We calculated the band gaps of 16 crystals that contain oxygen with LDA. The calculations used VASP. The table gives the results. Structural relaxation was done separately, with r2SCAN. The mean atomic mass comes from the chemical formula, not from the calculations.

```
crystal	mean atomic mass (u)	band gap (eV)
KScHf2O6 (Amm2)	54	3.38
NbO2 (I4_1/a)	42	0.32
TaFeO4 (P2_1/c)	50	0.00
HfTiV2O8 (Pm)	38	0.00
ZrO2 (P4_2/mnm)	41	3.48
NaZr2BiO6 (R3)	51	3.21
GeO2 (P6_222)	35	3.23
Ti3Mo3C2O4 (P-3m1)	43	0.00
V2AlO4 (spinel)	28	0.00
NbAlO4 (Pbcn)	31	2.68
SrZrO3 (Pnma)	45	3.65
NbVO4 (P2_1)	35	0.00
GeO2 (P6_3/mmc)	35	2.96
Nb2VWO8 (Cmm2)	46	0.00
Sr2NbPbO6 (P4/mmm)	57	0.00
SnSe2O6 (Pa-3)	41	2.87
```

With similar band gaps of 3.21 eV and 3.23 eV, NaZr2BiO6 and GeO2 (P6_222) still differ in mean atomic mass, at 51 u and 35 u. We find no clear link between band gap and mean atomic mass in these crystals. The 3 crystals that contain zirconium have a mean band gap of 3.45 eV. The others have a mean of 1.19 eV.